UPET 0.3.1 was used to compute the interlayer binding energy, layer spacing and mean nearest-neighbour distance of 11 sheets that contain tellurium with PET-OMAD-S+D3(BJ). The table collects the results.

<table>
<tr><th>crystal</th><th>form</th><th>binding energy of the two layers (J/m²)</th><th>layer spacing (Å)</th><th>mean nearest-neighbour distance (Å)</th></tr>
<tr><td>MoTeS</td><td>parallel, S over Mo</td><td>1.08</td><td>6.137</td><td>2.495</td></tr>
<tr><td>WTeS</td><td>turned 180°, S over a hollow</td><td>1.02</td><td>6.228</td><td>2.505</td></tr>
<tr><td>GaInTeSe</td><td>parallel, Se over Ga</td><td>0.50</td><td>8.044</td><td>2.610</td></tr>
<tr><td>GaInTe2</td><td>turned 180°, Te over In</td><td>0.50</td><td>8.306</td><td>2.658</td></tr>
<tr><td>InTe</td><td>turned 180°, Te over In</td><td>0.48</td><td>8.518</td><td>2.781</td></tr>
<tr><td>Sb2TeSeS</td><td>turned 180°, Te over Sb</td><td>0.64</td><td>9.500</td><td>2.824</td></tr>
<tr><td>BiSbTe2S</td><td>turned 180°, Te over S</td><td>0.65</td><td>9.612</td><td>2.921</td></tr>
<tr><td>ScSbTe2Se</td><td>parallel, Se over Sc</td><td>0.63</td><td>9.802</td><td>2.813</td></tr>
<tr><td>Bi2Te2Se</td><td>parallel, Te over Bi</td><td>0.61</td><td>9.989</td><td>3.010</td></tr>
<tr><td>BiSbTe3</td><td>turned 180°, Te over a deeper Te</td><td>0.69</td><td>10.034</td><td>3.017</td></tr>
<tr><td>Sb2TeSe2</td><td>parallel, Se over Se</td><td>0.39</td><td>10.338</td><td>2.839</td></tr>
</table>

BiSbTe3 has the largest mean nearest-neighbour distance in the table, at 3.017 Å. MoTeS has the smallest, at 2.495 Å. As a rule, the layer spacing goes up with the mean nearest-neighbour distance. It is a tendency, not a law. Bi2Te2Se and Sb2TeSe2 go against the trend. The mean nearest-neighbour distance is 3.010 Å for Bi2Te2Se and 2.839 Å for Sb2TeSe2. But the layer spacing is 9.989 Å for Bi2Te2Se and 10.338 Å for Sb2TeSe2, so it is smaller for Bi2Te2Se.